This table lists the ionisation energy, electron affinity and minimum direct gap of 7 films with (100) faces that contain oxygen, calculated with HSE06@PBE in GPAW. Structural relaxation was carried out separately, with PBEsol, before the properties were computed.

```
crystal	crystal structure	film	ionisation energy (eV)	electron affinity (eV)	minimum direct gap (eV)
GeSnO4(100)	Cmmm	9.7 Å	9.107	6.98	2.14
MgAs2O6(100)	P4_2/mnm	8.9 Å	9.595	6.15	3.45
SnO2(100)	P4_2/mnm	4.8 Å	9.340	6.08	3.43
Zr3S2O4(100)	–	8 Å, S at the surface	7.171	4.65	3.12
HfGeO4(100)	I-4m2	3.8 Å	9.066	4.10	5.11
AlGaO3(100)	C2/m	5.9 Å	8.555	3.55	5.03
BaSrO4(100)	Pmn2_1	10.1 Å	4.713	0.76	3.95
```

Crystals with a larger minimum direct gap tend to have a smaller electron affinity, although the relation is not strict. MgAs2O6(100) and Zr3S2O4(100) run against the tendency: with a minimum direct gap of 3.45 eV against 3.12 eV, MgAs2O6(100) has the larger minimum direct gap, whereas its electron affinity, 6.15 eV against 4.65 eV, is larger. Another exception is found for HfGeO4(100) and BaSrO4(100). Of the two, HfGeO4(100) has the larger minimum direct gap, at 5.11 eV against 3.95 eV, while its electron affinity (4.10 eV) is larger than that of BaSrO4(100) (0.76 eV).